## Crystals that contain tungsten compared by densities of states near the Fermi level

Collected here are 16 crystals that contain tungsten together with their densities of states near the Fermi level, as calculated in SIESTA with LDA. The geometries were taken from an earlier relaxation with PBE, a method different from the one used here. The mean atomic mass needs no calculation of the crystal, since it follows from the formula alone.

```
crystal  structure  mean atomic mass (u)  DOS within 0.2 eV of the Fermi level (states/eV per atom)
WC         WC type                 97.93                                                      0.152
WSiGe           Cm                 94.85                                                      0.201
TaWN2         Imm2                 98.20                                                      0.351
WMoN2     P6_3/mmc                 76.95                                                      0.364
TaNbWC3       Imm2                 82.29                                                      0.397
WSiC2       P6_3mc                 58.99                                                      0.475
ZrWN2     P6_3/mmc                 75.77                                                      0.478
TaWMo         Fmm2                153.58                                                      0.487
HfWSe5        I4mm                108.17                                                      0.588
WMo3          R-3m                117.92                                                      0.592
MgW           Cmmm                104.07                                                      0.592
WMo4          Fmmm                113.53                                                      0.610
TiWO4         Cmmm                 49.28                                                      0.614
Al5W3       P4/mmm                 85.80                                                      0.617
NbWSi2      Pmc2_1                 83.23                                                      0.690
AgW4          I4/m                168.65                                                      0.797
```

In this table, the density of states near the Fermi level and the mean atomic mass show no clear relation to each other. Among these crystals, WC has the lowest density of states near the Fermi level, 0.152 states/eV per atom, and AgW4 the highest, 0.797 states/eV per atom.